We calculated the change in volume per atom, maximum gap near the Fermi level and distance to the site's neighbours of 9 chlorine-doped crystals with PBE as implemented in VASP 6.6.1, and the table that follows reports the values obtained.

| crystal | crystal structure | defect | change in volume (%) | max. gap near the Fermi level (eV) | mean distance to neighbours (Å) |
|---|---|---|---|---|---|
| Pb4SeS3 | I4/mmm | Cl-doped, cell of 32 atoms | 0.06 | 0.3 | 3.125 |
| Cd2TeSe | P-4m2 | Cl-doped, cell of 32 atoms | 1.38 | 0.4 | 2.931 |
| WO3 | P4/nmm | Cl-doped, cell of 32 atoms | 5.65 | 0.7 | 2.377 |
| MgZnO2 | P3m1 | Cl-doped, cell of 32 atoms | 5.17 | 1.3 | 2.389 |
| V2O5 | Pnma | Cl-doped, cell of 28 atoms | -1.31 | 1.3 | 2.218 |
| CaSe | rock salt | Cl-doped, cell of 32 atoms | -0.78 | 2.2 | 3.051 |
| KTaO3 | P4/mmm | Cl-doped, −1% biaxial strain in the (001) plane, cell of 30 atoms | 2.68 | 2.3 | 2.299 |
| CaS | R-3m | Cl-doped, +1.2% biaxial strain in the (111) plane, cell of 32 atoms | -0.19 | 2.4 | 2.975 |
| Ba2ZrTiO6 | P4mm | Cl-doped, cell of 40 atoms | 4.70 | 2.5 | 2.486 |

Sorting the crystals by maximum gap near the Fermi level does not bring their distance to the site's neighbours into any recognizable order. Within the table, Cl-doped Ba2ZrTiO6 has the largest maximum gap near the Fermi level, at 2.5 eV, while Cl-doped Pb4SeS3 has the smallest, at 0.3 eV. The 3 crystals that contain selenium have a mean maximum gap near the Fermi level of 1.0 eV, while the remaining crystals average 1.8 eV.